**Computed minimum direct gaps for a set of crystals of space group P-6m2**

We start with 8 crystals of space group P-6m2. Their minimum direct gaps were calculated with HSE06 in PySCF, and the table shows the results. Keep in mind that a different method, PBEsol, was used to relax the crystal structures before these calculations were done. The mean atomic mass was not obtained from the calculations but simply worked out from each formula.

| crystal | minimum direct gap (eV) | mean atomic mass (u) |
|---|---|---|
| SrCaO2 | 4.99 | 40 |
| KSr2AsI2 | 1.50 | 91 |
| BaLiAs | 1.22 | 73 |
| SiGe | 1.14 | 50 |
| Cs4PCl | 1.10 | 100 |
| KSr2AsCl2 | 1.09 | 60 |
| KSr2AsBr2 | 1.08 | 75 |
| Ca2Sc2As2C | 0.18 | 47 |

In this table the mean atomic mass and the minimum direct gap show no clear relation to each other. The minimum direct gap is largest for SrCaO2 (4.99 eV) and smallest for Ca2Sc2As2C (0.18 eV).